Calculated longitudinal speed of sound, bulk modulus and estimated Vickers hardness for a set of crystals that contain phosphorus

Below are PET-OMat-S values of longitudinal speed of sound, bulk modulus and estimated Vickers hardness for 11 crystals that contain phosphorus, obtained with UPET.

```
crystal,longitudinal speed of sound (km/s),bulk modulus (GPa),estimated Vickers hardness (GPa)
In4Sb2AsP (Pm),3.775,43.7,3.51
AlIn4Sb2P3 (R3m),4.127,48.7,3.58
GaIn4As3P2 (Imm2),4.334,53.9,4.55
Ga3In2As3P2 (Cm),4.647,58.7,5.26
Al3GaIn4As4P4 (P1),5.012,62.2,5.22
Al5GaSb3As2P (Pm),5.077,57.3,5.12
Ga5InAs2P4 (Cm),5.170,65.6,6.20
Al5SbAs3P (Cm),5.754,65.3,5.82
Al8As5P3 (Pm),6.375,72.3,6.32
Al2AsP (Pm),6.610,73.9,6.45
Al6AsP5 (Cm),7.446,80.1,6.91
```

Among these crystals, Al6AsP5 shows the highest longitudinal speed of sound and In4Sb2AsP the lowest, with 7.446 km/s and 3.775 km/s. Bulk modulus and longitudinal speed of sound tend to increase together across the table. The trend does not hold for Ga3In2As3P2 and Al5GaSb3As2P: with a higher bulk modulus (58.7 GPa against 57.3 GPa), Ga3In2As3P2 has a lower longitudinal speed of sound (4.647 km/s against 5.077 km/s). The 6 crystals that contain indium have a mean longitudinal speed of sound of 4.511 km/s, against 6.252 km/s for the rest.